I've put the degree of spin polarisation near the Fermi level, net spin moment per atom and density of states near the Fermi level of 11 crystals that contain zirconium into the table below. The figures come from PW91 calculations run in FLEUR. For the geometries, I used structures that had been relaxed with PBEsol beforehand. The mean atomic masses come straight from the chemical formulae rather than from the calculations.

| crystal | degree of spin polarisation (%) | mean atomic mass (u) | net moment per atom (μB) | DOS within 0.2 eV of the Fermi level (states/eV per atom) |
|---|---|---|---|---|
| Sr2ZrOsO6 (P4/mmm) | 1 | 55.27 | 0.0 | 0.3 |
| Sr2ZrRuO6 (P4/mmm) | 2 | 46.35 | 0.2 | 0.4 |
| ZrCr2N3 (I4/mmm) | 24 | 39.54 | 0.9 | 0.4 |
| Ba2ZrMoO6 (Fm-3m) | 33 | 55.78 | 0.1 | 0.4 |
| ZrTi2VN4 (P2/m) | 2 | 36.74 | 0.1 | 0.4 |
| ZrRuN2 (P4/mmm) | 29 | 55.08 | 0.1 | 0.7 |
| Zr2FeBiTe2 (P-4m2) | 12 | 117.08 | 0.3 | 0.8 |
| ZrVGe2 (P4/mmm) | 44 | 71.86 | 0.2 | 0.8 |
| ZrFe2 (cubic Laves) | 16 | 67.64 | 1.0 | 0.9 |
| ZrMn2 (cubic Laves) | 35 | 67.03 | 0.5 | 1.1 |
| ScZrVMn (Pmmm) | 38 | 60.52 | 1.0 | 1.3 |

In most cases a larger net spin moment per atom goes with a higher density of states near the Fermi level, although there are exceptions. There are exceptions, such as ZrCr2N3 compared with ZrVGe2. The net spin moment per atom is larger for ZrCr2N3, at 0.9 μB rather than 0.2 μB, and yet the density of states near the Fermi level is lower, at 0.4 states/eV per atom rather than 0.8 states/eV per atom. Split the table into the 3 crystals that contain oxygen and the rest, and the mean net spin moment per atom is 0.1 μB in the first group and 0.5 μB in the second.